# Calculated longitudinal speed of sound and Poisson's ratio of crystals of four elements

The table below lists the longitudinal speed of sound and Poisson's ratio of 9 crystals of four elements, calculated with PET-OMat-S in UPET 0.3.1. Mean atomic masses were obtained from the formulas, not from the calculations.

| crystal | structure | mean atomic mass (u) | longitudinal speed of sound (km/s) | Poisson's ratio |
|---|---|---|---|---|
| Cs2CdPbBr6 | P4/mmm | 106.5 | 2.7 | 0.3127 |
| Ni3Pd2PtRu2 | Pmm2 | 98.3 | 5.1 | 0.3223 |
| In2Ni3Cu3Sb2 | Pmm2 | 84.0 | 4.1 | 0.3582 |
| ZnCdHgS3 | P3m1 | 79.1 | 3.9 | 0.3357 |
| ZrHf2TiN4 | Cm | 69.0 | 6.5 | 0.2644 |
| Hf2Ti2C3N | R-3m | 62.8 | 7.1 | 0.2088 |
| ScTiBi2O6 | R3 | 60.7 | 4.7 | 0.3404 |
| Co2Ni2SiGe | P-6m2 | 56.0 | 5.5 | 0.4068 |
| Sc2AlInN4 | C2/m | 36.0 | 8.0 | 0.2573 |

On the whole, the mean atomic mass runs against the longitudinal speed of sound, with a higher longitudinal speed of sound usually accompanied by a lower mean atomic mass. For Ni3Pd2PtRu2 and ZnCdHgS3, the tendency is reversed. Although Ni3Pd2PtRu2 has the higher longitudinal speed of sound (5.1 km/s against 3.9 km/s), its mean atomic mass of 98.3 u is higher than that of ZnCdHgS3, 79.1 u. For longitudinal speed of sound, the extremes are Sc2AlInN4 with 8.0 km/s and Cs2CdPbBr6 with 2.7 km/s. These results say nothing about whether each crystal can be made. Several exist only on paper.